### Computed Fermi velocity and density for crystals with the fcc structure

The table lists the calculated Fermi velocity and density of 13 crystals with the fcc structure, obtained with WC in Quantum ESPRESSO 7.5.

```json
[
  {"crystal": "Ti", "mean Fermi velocity (×10⁵ m/s)": 3.56, "density (g/cm³)": 4.8},
  {"crystal": "Al", "mean Fermi velocity (×10⁵ m/s)": 14.91, "density (g/cm³)": 2.8},
  {"crystal": "Pd", "mean Fermi velocity (×10⁵ m/s)": 2.94, "density (g/cm³)": 12.0},
  {"crystal": "Sn", "mean Fermi velocity (×10⁵ m/s)": 14.77, "density (g/cm³)": 7.4},
  {"crystal": "Au", "mean Fermi velocity (×10⁵ m/s)": 13.37, "density (g/cm³)": 19.1},
  {"crystal": "Tl", "mean Fermi velocity (×10⁵ m/s)": 11.54, "density (g/cm³)": 11.9},
  {"crystal": "Ni", "mean Fermi velocity (×10⁵ m/s)": 2.96, "density (g/cm³)": 9.3},
  {"crystal": "Ir", "mean Fermi velocity (×10⁵ m/s)": 7.90, "density (g/cm³)": 22.5},
  {"crystal": "Co", "mean Fermi velocity (×10⁵ m/s)": 3.89, "density (g/cm³)": 9.4},
  {"crystal": "Rh", "mean Fermi velocity (×10⁵ m/s)": 6.11, "density (g/cm³)": 12.5},
  {"crystal": "Y", "mean Fermi velocity (×10⁵ m/s)": 3.71, "density (g/cm³)": 4.8},
  {"crystal": "Cu", "mean Fermi velocity (×10⁵ m/s)": 10.87, "density (g/cm³)": 9.3},
  {"crystal": "Pt", "mean Fermi velocity (×10⁵ m/s)": 4.33, "density (g/cm³)": 21.4}
]
```

The density and the Fermi velocity show no clear relation in this table. With almost equal density (9.4 g/cm³ vs. 9.3 g/cm³), Co and Cu still differ clearly in Fermi velocity (3.89 ×10⁵ m/s vs. 10.87 ×10⁵ m/s).